The distance to the site's neighbours, substitution energy and density of states near the Fermi level of silver-doped crystals

The table lists the distance to the site's neighbours, substitution energy and density of states near the Fermi level of 10 silver-doped crystals, calculated with PBEsol in VASP 6.6.1.

| crystal | crystal structure | defect | mean distance to neighbours (Å) | substitution energy (eV) | DOS within 0.4 eV of the Fermi level (states/eV per atom) |
|---|---|---|---|---|---|
| Pd | fcc | Ag-doped, cell of 27 atoms | 2.749 | 0.0 | 1.7 |
| TaNbRu6 | P4/mmm | Ag-doped, cell of 32 atoms | 2.770 | 0.7 | 1.1 |
| NiPd2PtSi2 | P-4m2 | Ag-doped, cell of 24 atoms | 2.672 | 1.7 | 0.5 |
| CoNi3Si8 | Cmmm | Ag-doped, cell of 24 atoms | 2.491 | 3.5 | 0.3 |
| Mg2Sc | P6_3/mmc | Ag-doped, cell of 24 atoms | 3.142 | -0.2 | 1.0 |
| Ti2Cu | I4/mmm | Ag-doped, cell of 27 atoms | 2.780 | 0.4 | 0.8 |
| Al4CuPt | P4/mmm | Ag-doped, cell of 24 atoms | 2.619 | 0.4 | 0.3 |
| LiCdPt6 | P4/mmm | Ag-doped, cell of 32 atoms | 2.790 | 0.7 | 0.7 |
| MgIn2 | I4/mmm | Ag-doped, cell of 27 atoms | 3.136 | 0.2 | 0.4 |
| FePdSi4 | R-3m | Ag-doped, cell of 24 atoms | 2.578 | 2.0 | 0.4 |

On the whole, the distance to the site's neighbours falls as the substitution energy rises, though not in every case. The tendency does not hold for Ag-doped LiCdPt6 and Ag-doped Pd: the substitution energy of Ag-doped LiCdPt6 is higher (0.7 eV against 0.0 eV), but its distance to the site's neighbours, 2.790 Å, is larger than that of Ag-doped Pd, 2.749 Å. In the table, the largest distance to the site's neighbours belongs to Ag-doped Mg2Sc (3.142 Å) and the smallest distance to the site's neighbours to Ag-doped CoNi3Si8 (2.491 Å). The defects carry no charge, and their energies assume exchange of atoms with the pure elements.